Crystals of space group P-3m1: calculated mean nearest-neighbour distance and minimum direct gap

The table lists the mean nearest-neighbour distance and minimum direct gap of 9 crystals of space group P-3m1, calculated with r2SCAN in VASP.

```
crystal   mean nearest-neighbour distance (Å)  minimum direct gap (eV)
Zr2HfO6                                2.1872                    4.222
MgBe2N2                                1.8513                    5.866
KAgI2                                  3.2046                    2.949
BaMg2N2                                2.3336                    1.637
AlIn2N3                                2.2037                    1.672
SiC2                                   1.6363                    2.586
LuF3                                   2.2130                    7.408
Na2PtC2                                1.9571                    0.501
MgZn2Se3                               2.6730                    0.900
```

Across these crystals, the mean nearest-neighbour distance does not follow the minimum direct gap in any clear way.